For 11 crystals of space group Cm that contain tin, we calculated the Debye temperature, Young's modulus and density with PET-OMat-S, using UPET 0.3.1, and gathered the results in the table.

| crystal | elastic Debye temperature (K) | Young's modulus (GPa) | density (g/cm³) |
|---|---|---|---|
| Ge6SnPbTe8 | 180.62 | 44.6 | 6.167 |
| TiSnSe2S2 | 239.99 | 49.3 | 4.461 |
| Pd3Sn2Sb2 | 200.40 | 66.6 | 8.818 |
| CuAu2Sn3 | 187.19 | 67.5 | 10.054 |
| Si3Ge5SnPb | 293.95 | 86.0 | 5.064 |
| Si3Ge5Sn2 | 329.23 | 95.4 | 4.580 |
| Ni3Sn2BiSb | 248.95 | 97.4 | 9.257 |
| Si3GeSnC | 376.60 | 99.1 | 4.145 |
| Si5Ge6Sn | 387.32 | 113.5 | 4.165 |
| Si7GeSn2C2 | 426.47 | 116.4 | 3.914 |
| Si6GeSnC4 | 619.57 | 205.5 | 4.069 |

CuAu2Sn3 has the highest density in the table, at 10.054 g/cm³, and Si7GeSn2C2 the lowest, at 3.914 g/cm³. A higher density mostly comes with a lower Debye temperature. Si3Ge5SnPb and TiSnSe2S2 go against this trend. Si3Ge5SnPb has the higher density (5.064 g/cm³ against 4.461 g/cm³), yet its Debye temperature is higher, at 293.95 K against 239.99 K. Split the table in two. The 7 crystals that contain germanium average 4.586 g/cm³ in density, the others 8.148 g/cm³.